# The volume per atom and formation energy of crystals of space group P4/mmm that contain chlorine

I ran PBE calculations in CP2K 2026.2 for 12 crystals of space group P4/mmm that contain chlorine, and the table gives the volume per atom and formation energy that came out of them.

| crystal | volume per atom (Å³) | formation energy (eV/atom) |
|---|---|---|
| Y3ClO4 | 17.281 | -3.2742 |
| Rb5ICl4 | 40.110 | -1.8251 |
| K2ICl | 40.239 | -1.8017 |
| Ca2SnPCl3 | 27.913 | -1.5586 |
| Cs2SnPbCl6 | 37.286 | -1.5488 |
| Cs2AlCuCl6 | 27.990 | -1.4882 |
| Ga3ClO4 | 13.252 | -1.2199 |
| Mg2SnPCl3 | 24.409 | -1.0063 |
| Tl5ICl4 | 36.259 | -0.9537 |
| Tl2ICl | 40.958 | -0.9172 |
| In2ICl | 39.728 | -0.7246 |
| Na4BN2Cl | 26.937 | -0.6807 |

Of all the crystals here, Na4BN2Cl has the highest formation energy (-0.6807 eV/atom), while Y3ClO4 has the lowest (-3.2742 eV/atom). As far as this table goes, the volume per atom does not follow the formation energy in any recognisable way.